Crystals of space group R3 that contain arsenic: formation energy, maximum atomic spin moment and band gap on the k-point mesh

The formation energy, maximum atomic spin moment and band gap on the k-point mesh given here for 8 crystals of space group R3 that contain arsenic are computed values. They come from PBE+U calculations carried out with VASP. Zero stands for any gap under 0.1 eV. The mean atomic mass is derived from the formula of each crystal. It is not an output of the calculations.

```
crystal,formation energy (eV/atom),max. spin moment of an atom (μB),mean atomic mass (u),gap on the k-point mesh (eV)
Eu14Ga3As9P3,-1.03,6.72,107.03,0.0
Gd14Sn3As12,-1.00,7.05,119.20,0.0
Sr11Gd3In3As12,-1.03,6.92,92.38,0.6
InCo2AsO6,-1.60,2.69,40.36,0.7
MnFe2AsO6,-1.73,4.60,33.75,1.3
GaFe2AsO6,-1.69,4.25,35.23,1.6
Mn3AsO4F3,-2.25,4.62,32.79,2.5
Ni3AsO4F3,-1.67,1.82,33.82,3.2
```

There is an inverse tendency between band gap on the k-point mesh and maximum atomic spin moment. Crystals with a larger band gap on the k-point mesh mostly show a smaller maximum atomic spin moment. Compare Mn3AsO4F3 with InCo2AsO6. The band gap on the k-point mesh is 2.5 eV for Mn3AsO4F3 and 0.7 eV for InCo2AsO6. The maximum atomic spin moment, however, is 4.62 μB for Mn3AsO4F3 and 2.69 μB for InCo2AsO6, so that of Mn3AsO4F3 is larger. Calculations of this kind do not show whether all of these crystals can be made. Some of them exist only on paper.